## Minimum direct gap and volume per atom of crystals that contain tin from calculation

In a series of SIESTA 5.4.2 calculations with LDA, the minimum direct gap and volume per atom were determined for 15 crystals that contain tin, and the table summarizes the outcome. The mean atomic mass in the table is not a result of the calculations but follows directly from the chemical formula.

| crystal | structure | minimum direct gap (eV) | volume per atom (Å³) | mean atomic mass (u) |
|---|---|---|---|---|
| Mg2SnO4 | Imma | 2.55 | 11.493 | 33 |
| ZnAl2SnN4 | Pm | 1.03 | 11.693 | 37 |
| CdGe2SnO7 | C2 | 1.89 | 12.658 | 44 |
| Mg2SnF6 | P-62m | 3.99 | 13.118 | 31 |
| SnPbF4 | P4/nmm | 3.31 | 14.943 | 67 |
| GeSnO2 | P4mm | 1.56 | 15.141 | 56 |
| ZnSnO2 | I4mm | 1.33 | 15.681 | 54 |
| ZnSnO2 | P4mm | 1.66 | 15.784 | 54 |
| Ba2SnO4 | I4/mmm | 2.96 | 16.012 | 65 |
| TiNiSn | half-Heusler | 1.25 | 16.491 | 75 |
| CdSn5O6 | Cm | 1.24 | 16.648 | 67 |
| CdSnO2 | I4mm | 0.85 | 17.742 | 66 |
| PtSnS4 | C2/m | 1.13 | 19.658 | 74 |
| ZrSnSe2S2 | P3m1 | 1.15 | 23.193 | 72 |
| Ge4SnTe4S | R3m | 0.43 | 25.779 | 95 |

On the whole, the mean atomic mass is higher where the volume per atom is larger, even if not every pair of crystals follows this pattern. Not all crystals follow the trend, as ZnSnO2 (P4mm) and SnPbF4 show. The volume per atom is larger for ZnSnO2 (P4mm) (15.784 Å³ versus 14.943 Å³), but the mean atomic mass of ZnSnO2 (P4mm), 54 u, is lower than that of SnPbF4, 67 u. Averaged over the 3 crystals that contain sulfur, the volume per atom comes to 22.877 Å³, compared with 14.784 Å³ for the others. At the upper end of the volume per atom values stands Ge4SnTe4S with 25.779 Å³, and at the lower end stands Mg2SnO4 with 11.493 Å³.